For 7 crystals that contain boron, the table gives band gaps. The values come from PBE0@PBE calculations run in GPAW. The structures used here had earlier been relaxed with PBE. The column of mean atomic mass is taken from the formulas alone.

| crystal | band gap (eV) | mean atomic mass (u) |
|---|---|---|
| Li4B2O5 (C2/c) | 7.42 | 12 |
| BN (zinc blende) | 6.51 | 12 |
| AlB2N3 (I-4m2) | 5.25 | 15 |
| Al3Ga2BN6 (P3m1) | 4.81 | 26 |
| InB2N3 (Cm) | 4.25 | 30 |
| GaB2P3 (I-4m2) | 1.87 | 31 |
| AlBAsN (P3m1) | 1.72 | 32 |

Of all entries, Li4B2O5 has the largest band gap (7.42 eV) and AlBAsN the smallest (1.72 eV). On the whole, mean atomic mass runs against band gap: where the band gap is larger, the mean atomic mass tends to be lower.